Band gaps for a set of crystals of space group C222

Table contents: band gaps of 6 crystals of space group C222, from PBEsol calculations performed with VASP. The calculations used structures relaxed at the PBE level. Mean atomic masses are derived from the formulae and do not result from the calculations.

```
crystal,band gap (eV),mean atomic mass (u)
Si2CO6,5.7,18.24
Ge2CO6,3.0,28.14
Sn2CO6,1.6,38.38
AuHgSn8,0.0,134.72
ZnCoSn8,0.0,107.40
Ti2VMoSi8,0.0,38.94
```

Moving down the group, the band gap drops without interruption (Si2CO6 5.7 eV, Ge2CO6 3.0 eV, Sn2CO6 1.6 eV). A higher mean atomic mass is mostly accompanied by a smaller band gap. Mean band gap: 3.4 eV for the 3 crystals that contain oxygen, 0.0 eV for the rest.